The table lists the minimum direct gaps of 8 crystals that contain phosphorus, calculated with PBE0@PBE in GPAW 26.7.0. All structures used here were relaxed beforehand with PBE. The mean atomic mass follows from the formula alone and does not depend on the calculations.

```
crystal    structure  minimum direct gap (eV)  mean atomic mass (u)
ZnP2O6          C2/c                     7.47                    25
CdP2O6          C2/c                     6.54                    30
SiPN3           Amm2                     3.62                    20
Al2GaP3           Cm                     3.14                    36
Pt3PO4F3          R3                     3.05                    67
Al2GaAsP2       Imm2                     2.96                    43
Al4AsP3        P-43m                     2.61                    34
Al4SbAsP2         Cm                     2.19                    46
```

The minimum direct gap mostly decreases as the mean atomic mass increases. The trend does not hold for Pt3PO4F3 and Al4AsP3. Although the mean atomic mass of Pt3PO4F3 is higher (67 u compared with 34 u), its minimum direct gap is larger, at 3.05 eV against 2.61 eV. ZnP2O6 has the largest minimum direct gap in the table, and Al4SbAsP2 has the smallest minimum direct gap.